# Comparison of point defects in crystals that contain tin by outward shift of the neighbours, density of states near the Fermi level, defect formation energy and maximum shift of a host atom

We calculate outward shift of the neighbours, density of states near the Fermi level, defect formation energy and maximum shift of a host atom for 16 point defects in crystals that contain tin with PBEsol, using the unnamed code, and list them below.

```
crystal     crystal structure                                             defect  mean outward shift of neighbours (Å)  DOS within 0.4 eV of the Fermi level (states/eV per atom)  defect formation energy (eV)  max. shift of a host atom (Å)
Ge2Sn3C                  P3m1                 Ge-on-C antisite, cell of 24 atoms                                  0.29                                                       0.15                          -2.8                            0.3
Si2Ge3Sn                 P3m1                Ge-on-Sn antisite, cell of 24 atoms                                 -0.12                                                       0.08                          -0.3                            0.1
LiMg14Sn                 Amm2  Li-on-Mg antisite (site 7 of 7), cell of 32 atoms                                 -0.02                                                       0.39                          -0.2                            0.0
TaSn2                  I4/mcm                Sn-on-Ta antisite, cell of 24 atoms                                  0.11                                                       0.56                           0.4                            0.2
Ni3Sn                    Pmmn         Ni vacancy (site 2 of 2), cell of 31 atoms                                 -0.01                                                       0.79                           0.5                            0.1
BaCdSnH2                 P3m1                Sn-on-Cd antisite, cell of 40 atoms                                 -0.27                                                       0.13                           0.6                            0.3
Sn4S5                    I4/m          S vacancy (5-fold site), cell of 35 atoms                                 -0.08                                                       0.34                           0.9                            0.3
GeSn2Te4                 C2/m         Te vacancy (5-fold site), cell of 34 atoms                                  0.05                                                       0.39                           1.0                            0.2
InAg6Sn                P4/mmm                       In vacancy, cell of 31 atoms                                 -0.04                                                       0.31                           1.1                            0.1
CuAuSn2                  P3m1         Sn vacancy (site 2 of 6), cell of 35 atoms                                 -0.05                                                       0.36                           1.4                            0.1
Mg3Sn                P6_3/mmc                       Sn vacancy, cell of 23 atoms                                 -0.03                                                       0.43                           1.6                            0.0
Si2Ge7Sn                  R3m                       Sn vacancy, cell of 39 atoms                                 -0.57                                                       0.19                           1.7                            0.7
SiGe3Sn4                   Pm         Ge vacancy (site 3 of 3), cell of 31 atoms                                 -0.48                                                       0.26                           1.7                            0.6
La2ZnPd2Sn                 Pc                       Sn vacancy, cell of 23 atoms                                 -0.31                                                       0.70                           2.1                            0.7
Ge2Sn                    P3m1         Sn vacancy (site 1 of 2), cell of 23 atoms                                 -0.40                                                       0.30                           2.4                            0.6
SiGe2Sn                Pmn2_1                       Sn vacancy, cell of 31 atoms                                 -0.45                                                       0.25                           2.4                            0.6
```

Sorting by defect formation energy roughly reverses the order by outward shift of the neighbours: the higher the defect formation energy, the smaller the outward shift of the neighbours, on the whole. Not every pair follows the rule. The defect formation energy of the Te vacancy in GeSn2Te4 is higher than that of the Ge-on-Sn antisite in Si2Ge3Sn, 1.0 eV against -0.3 eV, yet its outward shift of the neighbours, 0.05 Å, is larger than that of the Ge-on-Sn antisite in Si2Ge3Sn, -0.12 Å. At the top in outward shift of the neighbours stands the Ge-on-C antisite in Ge2Sn3C with 0.29 Å, at the bottom the Sn vacancy in Si2Ge7Sn with -0.57 Å. Of the crystals listed, 4 contain silicon. Their mean outward shift of the neighbours is -0.40 Å, that of the others -0.06 Å.